Listed below are the formation energy and minimum direct gap of 9 crystals of four elements. All values were calculated at the PBEsol level, with Quantum ESPRESSO 7.5 used throughout.

| crystal | structure | formation energy (eV/atom) | minimum direct gap (eV) |
|---|---|---|---|
| SiSnPb2P4 | I-4 | 0.071 | 0.6 |
| Ge4Sn3Te3Se4 | R3m | -0.250 | 0.2 |
| MgAg2GeS4 | I-4 | -0.550 | 1.1 |
| Cs2BrClO6 | Cm | -0.800 | 4.0 |
| Y6ZnSiN8 | Pm | -1.381 | 1.3 |
| Ba2Bi2Se3O2 | C2/m | -1.531 | 1.3 |
| Zn2GaInO5 | P6_3/mmc | -1.667 | 1.2 |
| ScZnGaO4 | R3m | -2.410 | 2.4 |
| CsLiNb2O6 | R32 | -2.411 | 1.5 |

The highest formation energy in the table is found for SiSnPb2P4 (0.071 eV/atom), and the lowest for CsLiNb2O6 (-2.411 eV/atom). Crystals with a higher formation energy tend to have a smaller minimum direct gap. Cs2BrClO6 goes against this: its formation energy is higher than that of Zn2GaInO5 (-0.800 eV/atom against -1.667 eV/atom), yet its minimum direct gap is larger (4.0 eV against 1.2 eV). A mean formation energy of -1.764 eV/atom is obtained for the 5 crystals that contain oxygen, compared with -0.527 eV/atom for the rest.

No conclusion on whether each of these crystals can be made is drawn from calculations of this kind. Some exist only on paper.